### Table of change in volume per atom and maximum gap near the Fermi level for selenium-doped crystals

Here you find 10 selenium-doped crystals with their change in volume per atom and maximum gap near the Fermi level, each calculated with PBEsol in GPAW 26.7.0.

| crystal | crystal structure | defect | change in volume (%) | max. gap near the Fermi level (eV) |
|---|---|---|---|---|
| AlGaInAs3 | P3m1 | Se-doped, cell of 24 atoms | 1.293 | 0.244 |
| MgZnCdS3 | P3m1 | Se-doped, cell of 24 atoms | 1.289 | 0.538 |
| GaAs | zinc blende | Se-doped, cell of 32 atoms | 1.283 | 0.259 |
| NaSrAs | P-62m | Se-doped, cell of 27 atoms | 1.032 | 0.590 |
| ZnS | zinc blende | Se-doped, cell of 32 atoms | 0.921 | 2.016 |
| MgIn2S4 | spinel | Se-doped, cell of 28 atoms | 0.912 | 1.555 |
| GaAlAs2 | Cm | Se-doped, cell of 32 atoms | 0.709 | 0.937 |
| Al2Ga2SbAs3 | P-4m2 | Se-doped, cell of 32 atoms | -0.610 | 0.562 |
| NaI | rock salt | Se-doped, cell of 32 atoms | -1.307 | 3.229 |
| LiCu3I4 | P-43m | Se-doped, cell of 32 atoms | -1.756 | 1.567 |

The change in volume per atom ranges from -1.756 % for Se-doped LiCu3I4 up to 1.293 % for Se-doped AlGaInAs3. As the change in volume per atom rises, the maximum gap near the Fermi level tends to fall. The tendency breaks for Se-doped ZnS and Se-doped Al2Ga2SbAs3. With 0.921 % against -0.610 %, the change in volume per atom of Se-doped ZnS is larger, yet its maximum gap near the Fermi level (2.016 eV) is larger than that of Se-doped Al2Ga2SbAs3 (0.562 eV).